The table lists the density, minimum direct gap and mean nearest-neighbour distance of 17 crystals of space group Fm-3m, calculated with r2SCAN in VASP 6.6.1. The mean atomic mass column derives from the formula of each crystal, not from the calculations.

| crystal | mean atomic mass (u) | density (g/cm³) | minimum direct gap (eV) | mean nearest-neighbour distance (Å) |
|---|---|---|---|---|
| Rb2PtH6 | 41 | 4.01 | 4.400 | 1.95 |
| SbF3 | 45 | 6.75 | 4.074 | 2.43 |
| Rb2LaAgCl6 | 63 | 3.23 | 4.046 | 2.93 |
| Mg2FeH6 | 12 | 2.87 | 2.446 | 1.70 |
| K3InCl6 | 44 | 2.32 | 4.396 | 2.81 |
| Cs2KSbI6 | 119 | 3.88 | 2.633 | 3.34 |
| HfTiGe2O6 | 47 | 6.26 | 2.069 | 2.11 |
| Cs2KAlI6 | 109 | 3.99 | 2.276 | 3.13 |
| Sr6ZrO8 | 50 | 4.71 | 4.316 | 2.35 |
| Rb3Bi | 116 | 4.23 | 0.676 | 3.90 |
| Ca2NbAlO6 | 30 | 4.36 | 3.475 | 2.05 |
| Na2TeBr6 | 73 | 3.61 | 2.348 | 2.93 |
| K3Sb | 60 | 2.62 | 1.328 | 3.66 |
| Rb2InAgCl6 | 61 | 3.57 | 1.521 | 2.77 |
| KLaSn2O6 | 51 | 6.36 | 2.270 | 2.20 |
| Sr2TiSnO6 | 44 | 5.72 | 3.583 | 2.13 |
| Cs2GeCl6 | 61 | 3.33 | 2.662 | 2.61 |

The table shows a tendency for the mean atomic mass to increase along with the mean nearest-neighbour distance. The tendency does not hold between K3InCl6 and KLaSn2O6: the mean nearest-neighbour distance is 2.81 Å for K3InCl6 and 2.20 Å for KLaSn2O6, but the mean atomic mass is 44 u for K3InCl6 and 51 u for KLaSn2O6, so K3InCl6 has the lower mean atomic mass. Of all entries, Rb3Bi reaches the largest mean nearest-neighbour distance (3.90 Å), while Mg2FeH6 shows the smallest (1.70 Å).